**Notes on crystals with the bcc structure: Fermi velocity and volume per atom**

We look at 14 crystals with the bcc structure in this table. The Fermi velocity and volume per atom were calculated with LDA, using GPAW 26.7.0.

| crystal | mean Fermi velocity (×10⁵ m/s) | volume per atom (Å³) |
|---|---|---|
| Ru | 3.9 | 13.448 |
| Ir | 3.0 | 14.253 |
| In | 15.7 | 24.520 |
| Ti | 3.3 | 15.831 |
| Li | 8.2 | 19.162 |
| Cu | 11.1 | 11.029 |
| Ni | 2.9 | 10.037 |
| Nb | 5.8 | 17.046 |
| Mo | 8.0 | 14.983 |
| Au | 14.1 | 16.885 |
| Ag | 14.0 | 16.082 |
| Pb | 13.8 | 28.625 |
| Pt | 6.9 | 14.866 |
| Co | 3.0 | 10.292 |

In most cases a larger volume per atom goes with a higher Fermi velocity. The tendency does not always hold. For Ti the volume per atom is 15.831 Å³, for Cu it is 11.029 Å³. The Fermi velocity of Ti is 3.3 ×10⁵ m/s, which is lower than the 11.1 ×10⁵ m/s of Cu. Li against Ag breaks the tendency too. The volume per atom is 19.162 Å³ for Li and 16.082 Å³ for Ag, so Li has the larger volume per atom. Even so, Li has the lower Fermi velocity, with 8.2 ×10⁵ m/s against 14.0 ×10⁵ m/s. The volume per atom spans a range from 10.037 Å³ for Ni to 28.625 Å³ for Pb. Compare Ti with Ag. The volume per atom is almost equal (15.831 Å³ and 16.082 Å³). The Fermi velocity is not: 3.3 ×10⁵ m/s for Ti, 14.0 ×10⁵ m/s for Ag.